**Table of outward shift of the neighbours and defect formation energy for point defects in crystals that contain sulfur**

Listed here are the outward shift of the neighbours and defect formation energy of 9 point defects in crystals that contain sulfur. Each value was computed with r2SCAN in the unnamed plane-wave code.

| crystal | crystal structure | defect | mean outward shift of neighbours (Å) | defect formation energy (eV) |
|---|---|---|---|---|
| ZrSO | P4/nmm | S vacancy, cell of 47 atoms | -0.046 | 3.3 |
| Li3PS4 | I-42m | P-on-S antisite, cell of 32 atoms | 0.042 | 2.7 |
| Zn4Cd2Te3S3 | Cm | Te vacancy (site 1 of 3), cell of 35 atoms | -0.079 | 2.8 |
| Zn4Te2SeS | Cm | Zn-on-S antisite, cell of 32 atoms | 0.170 | 4.4 |
| TaTeS | F-43m | Ta vacancy, cell of 23 atoms | 0.013 | 2.1 |
| LuHS | P4/nmm | H vacancy, cell of 23 atoms | 0.006 | 1.3 |
| La4MgS6O | P6_3mc | S vacancy (3-fold site), cell of 23 atoms | -0.016 | 4.6 |
| SnPb5Se2S4 | Cmmm | Sn-on-Se antisite (site 1 of 2), cell of 24 atoms | 0.007 | 2.7 |
| Y4Te4SeS | Imm2 | Se-on-Te antisite (5-fold site), cell of 30 atoms | -0.107 | -0.5 |

Sorting these crystals by defect formation energy gives no clear order in outward shift of the neighbours. The defect formation energy is highest for the S vacancy in La4MgS6O (4.6 eV) and lowest for the Se-on-Te antisite in Y4Te4SeS (-0.5 eV). Each defect is neutral. Its energy assumes atoms are exchanged with the pure elements.